The following values are calculated, not measured: defect formation energy and maximum atomic spin moment for 9 nitrogen interstitials, obtained with PBEsol in SIESTA.

| crystal | crystal structure | defect | defect formation energy (eV) | max. spin moment of an atom (μB) |
|---|---|---|---|---|
| TaCo6W | P-6m2 | N interstitial, cell of 25 atoms | -0.01 | 0.265 |
| Y3Al2InN6 | P31m | N interstitial, cell of 37 atoms | 1.13 | 0.393 |
| VO2 | P4_2/mnm | N interstitial, cell of 25 atoms | 3.25 | 1.047 |
| AlGa3In2N6 | Cm | N interstitial, cell of 25 atoms | 3.51 | 0.580 |
| Si2GeN4 | P2_1/m | N interstitial, cell of 29 atoms | 4.31 | 0.774 |
| Si3N4 | I-43d | N interstitial, cell of 29 atoms | 4.33 | 0.432 |
| AlN | wurtzite | N interstitial, −0.5% biaxial strain in the (0001) plane, cell of 37 atoms | 4.58 | 0.495 |
| GaN | wurtzite | N interstitial, cell of 37 atoms | 5.99 | 0.541 |
| BC2N | P222_1 | N interstitial, −0.8% biaxial strain in the (010) plane, cell of 65 atoms | 7.78 | 0.467 |

The maximum atomic spin moment does not follow the defect formation energy in any recognisable pattern here. The N interstitial in TaCo6W shows the smallest maximum atomic spin moment (0.265 μB), and the N interstitial in VO2 the largest (1.047 μB). The N interstitial in Si2GeN4 and the N interstitial in Si3N4 have nearly the same defect formation energy (4.31 eV and 4.33 eV), but clearly different maximum atomic spin moments (0.774 μB and 0.432 μB). The defect energies are for neutral defects, with atoms exchanged against the pure elements.